The 16 crystals that contain platinum in the table below were treated with SevenNet-l3i5 in SevenNet 0.13.0, and their calculated volume per atom and density are listed. The mean atomic mass is not a calculated quantity but follows directly from the chemical formula.

| crystal | structure | mean atomic mass (u) | volume per atom (Å³) | density (g/cm³) |
|---|---|---|---|---|
| Sr2FePtO6 | P4/mmm | 52 | 12.67 | 6.842 |
| PtP2 | Pa-3 | 86 | 15.88 | 8.959 |
| NiPtSiGe | Pmn2_1 | 89 | 14.65 | 10.048 |
| NiPtSiGe | Pm | 89 | 14.47 | 10.170 |
| ZrNiPt2Ge4 | Pm | 104 | 16.89 | 10.207 |
| CoPtSiGe | Pmc2_1 | 89 | 14.35 | 10.260 |
| In2Pt | antifluorite | 142 | 22.71 | 10.350 |
| PtSiPb | half-Heusler | 143 | 21.88 | 10.887 |
| FeNi6Pt | P4/mmm | 75 | 11.43 | 10.952 |
| TiPt | CsCl type | 121 | 16.07 | 12.549 |
| LiPt2Ge | Heusler | 117 | 14.17 | 13.759 |
| CoNi2Pt3 | C2/m | 127 | 13.58 | 15.521 |
| Pt2Mo | Immm | 162 | 15.47 | 17.388 |
| Au3Pt | C2/m | 196 | 17.37 | 18.783 |
| PdPt4 | R-3m | 177 | 15.65 | 18.815 |
| AuPt2 | CdI2 type | 196 | 16.56 | 19.625 |

- Values of the density range from 6.842 g/cm³ for Sr2FePtO6 to 19.625 g/cm³ for AuPt2.
- A higher density is, on the whole, accompanied by a higher mean atomic mass.
- This tendency is not without exceptions. FeNi6Pt has a higher density than ZrNiPt2Ge4 (10.952 g/cm³ against 10.207 g/cm³), yet its mean atomic mass is lower (75 u against 104 u).
- Its heavier atoms notwithstanding, ZrNiPt2Ge4 is less dense than FeNi6Pt. This follows from the greater room each atom occupies in ZrNiPt2Ge4: 16.89 Å³, against 11.43 Å³.